For 13 films that contain platinum, the surface energy and mean nearest-neighbour distance are given in the following table. The values were obtained from calculations with PET-OMat-S in UPET.

| crystal | crystal structure | film | surface energy (J/m²) | mean nearest-neighbour distance (Å) |
|---|---|---|---|---|
| MnFeCoPt(110) | P4mm | 4.0 Å | 1.90 | 2.46 |
| PtTe2(10-10) | CdI2 type | 10.5 Å | 0.51 | 2.68 |
| Co2PtSi6(001) | Immm | 5.8 Å | 1.63 | 2.30 |
| PdPt3(111) | Cu3Au type | 6.9 Å | 1.50 | 2.78 |
| Fe3Pt(111) | Cu3Au type | 6.4 Å | 1.96 | 2.60 |
| NiPt(11-20) | WC type | 6.7 Å | 2.20 | 2.57 |
| TiAl3CuPt(010) | Amm2 | 3.7 Å | 1.57 | 2.53 |
| ZrPtSi2(010) | Pmc2_1 | 20.8 Å | 2.11 | 2.55 |
| PtO(101) | P4_2/mmc | 5.3 Å | 0.68 | 1.91 |
| PtTe(10-10) | NiAs type | 11.0 Å | 0.31 | 2.79 |
| Co2Pt3Rh(101) | P4/mmm | 7.9 Å | 2.15 | 2.53 |
| PtGe2(010) | Pnnm | 12.6 Å | 0.91 | 2.52 |
| Nb2PtRu(110) | P4/mmm | 4.0 Å | 2.23 | 2.63 |

The mean nearest-neighbour distance ranges from 1.91 Å for PtO(101) to 2.79 Å for PtTe(10-10). No clear relation between surface energy and mean nearest-neighbour distance can be seen in this table.